## Sheets that contain sulfur: ionisation energy and electron affinity

The table lists the ionisation energy and electron affinity of 6 sheets that contain sulfur, calculated with optB88-vdW in CP2K 2026.2. These calculations were performed on structures that had already been relaxed at the r2SCAN+D3(BJ) level.

\begin{tabular}{lrrr}
\hline
crystal & form & ionisation energy (eV) & electron affinity (eV) \\
\hline
ZrHfSn2S8 & 2 layers & 6.955 & 5.668 \\
HfS2 & 3 layers & 6.727 & 5.415 \\
ZrHf2Se4S2 & single layer & 6.106 & 5.265 \\
ZrHf2Te2S4 & single layer & 5.770 & 5.160 \\
Sb2S2O & single layer & 5.510 & 3.557 \\
WMoSe2S2 & 2 layers & 5.364 & 4.187 \\
\hline
\end{tabular}

For most crystals in the table, a higher ionisation energy is accompanied by a larger electron affinity. One deviation is found for Sb2S2O and WMoSe2S2. The ionisation energy is 5.510 eV for Sb2S2O and 5.364 eV for WMoSe2S2, while the electron affinity is 3.557 eV and 4.187 eV, so the electron affinity of Sb2S2O is smaller despite its higher ionisation energy. The highest ionisation energy in the table is found for ZrHfSn2S8 (6.955 eV), the lowest for WMoSe2S2 (5.364 eV).